Listed here are 9 crystals of space group R-3m that contain nitrogen with their formation energy and density of states near the Fermi level. The values were calculated with LDA, using VASP. The mean atomic mass requires no calculation beyond the formula itself.

```json
[
  {"crystal": "ZrVN2", "mean atomic mass (u)": 43, "formation energy (eV/atom)": -1.73, "DOS within 0.2 eV of the Fermi level (states/eV per atom)": 0.47},
  {"crystal": "Hf3V2CN4", "mean atomic mass (u)": 71, "formation energy (eV/atom)": -1.66, "DOS within 0.2 eV of the Fermi level (states/eV per atom)": 0.46},
  {"crystal": "Zr3V2CN4", "mean atomic mass (u)": 44, "formation energy (eV/atom)": -1.62, "DOS within 0.2 eV of the Fermi level (states/eV per atom)": 0.47},
  {"crystal": "Nb3V2CN4", "mean atomic mass (u)": 45, "formation energy (eV/atom)": -1.22, "DOS within 0.2 eV of the Fermi level (states/eV per atom)": 0.56},
  {"crystal": "Ti3V2CN4", "mean atomic mass (u)": 31, "formation energy (eV/atom)": -1.70, "DOS within 0.2 eV of the Fermi level (states/eV per atom)": 0.48},
  {"crystal": "YHfN2", "mean atomic mass (u)": 74, "formation energy (eV/atom)": -2.22, "DOS within 0.2 eV of the Fermi level (states/eV per atom)": 0.21},
  {"crystal": "Zr2Hf3N5", "mean atomic mass (u)": 79, "formation energy (eV/atom)": -2.21, "DOS within 0.2 eV of the Fermi level (states/eV per atom)": 0.32},
  {"crystal": "ZrTi4N5", "mean atomic mass (u)": 35, "formation energy (eV/atom)": -2.15, "DOS within 0.2 eV of the Fermi level (states/eV per atom)": 0.40},
  {"crystal": "Ti3NbN4", "mean atomic mass (u)": 37, "formation energy (eV/atom)": -2.00, "DOS within 0.2 eV of the Fermi level (states/eV per atom)": 0.42}
]
```

- Of the crystals listed, Nb3V2CN4 has the highest formation energy, at −1.22 eV/atom, and YHfN2 the lowest, at −2.22 eV/atom.
- As a rule, though not without exceptions, the crystals whose formation energy is higher also have the higher density of states near the Fermi level.
- Compared with ZrVN2, Hf3V2CN4 has the higher formation energy (−1.66 eV/atom against −1.73 eV/atom) and yet the lower density of states near the Fermi level (0.46 states/eV per atom against 0.47 states/eV per atom).